Table of band gap and volume per atom for crystals of three elements

In the table, 13 crystals of three elements are listed together with their band gap and volume per atom, obtained from r2SCAN calculations performed in GPAW.

| crystal | band gap (eV) | volume per atom (Å³) |
|---|---|---|
| SrAuAs (P6_3/mmc) | 0.000 | 24.92 |
| MnPtGe (P4_2/mmc) | 0.000 | 17.86 |
| AlIn3Te4 (Cmcm) | 0.457 | 32.85 |
| Ca2PBr (P-6m2) | 1.676 | 31.75 |
| HfSiGe (Fdd2) | 0.000 | 16.84 |
| ZrSiC2 (P4/mmm) | 0.000 | 11.38 |
| YNbO4 (P2_1) | 3.376 | 11.96 |
| Al5GaN6 (P31m) | 4.402 | 10.66 |
| GaB5As6 (Pmm2) | 0.565 | 15.05 |
| Na6ZnSe4 (P6_3mc) | 2.270 | 24.29 |
| GeSnO4 (I-4) | 3.516 | 18.70 |
| TiAlMo (half-Heusler) | 0.000 | 18.83 |
| SiGe2C (P-4m2) | 0.000 | 16.45 |

The 3 crystals that contain silicon have a mean band gap of 0.000 eV, against 1.626 eV for the rest. No clear relation between band gap and volume per atom is apparent in this table.